**Calculated interlayer binding energy, band gap and mean nearest-neighbour distance of sheets that contain selenium**

Below are 9 sheets that contain selenium. Their interlayer binding energy, band gap and mean nearest-neighbour distance come from calculations with rev-vdW-DF2 in VASP.

```
crystal                                 form  binding energy of the two layers (J/m²)  band gap (eV)  mean nearest-neighbour distance (Å)
GeSb2Se4    turned 180°, Se over a deeper Se                                   0.3433           0.00                               2.7868
GeBi2Te3Se           turned 180°, Te over Bi                                   0.3337           0.00                               2.9989
PbSe                 turned 180°, Pb over Pb                                   0.3096           0.29                               2.8236
Bi2Te2Se             turned 180°, Te over Se                                   0.1747           0.51                               3.0342
MoTeSe               turned 180°, Te over Mo                                   0.3785           0.77                               2.6095
Ga2TeSe           parallel, Se over a hollow                                   0.2431           0.80                               2.5218
WTeSe                turned 180°, Se over Te                                   0.2390           0.83                               2.6148
WSe2              parallel, Se over a hollow                                   0.3537           1.35                               2.5450
GaSe                    parallel, Se over Se                                   0.1591           1.50                               2.4675
```

In most cases, a larger band gap goes with a smaller mean nearest-neighbour distance. There may be exceptions. Bi2Te2Se does not fit the trend when compared with GeSb2Se4. It has the larger band gap of the two (0.51 eV and 0.00 eV). However, its mean nearest-neighbour distance is larger (3.0342 Å and 2.7868 Å).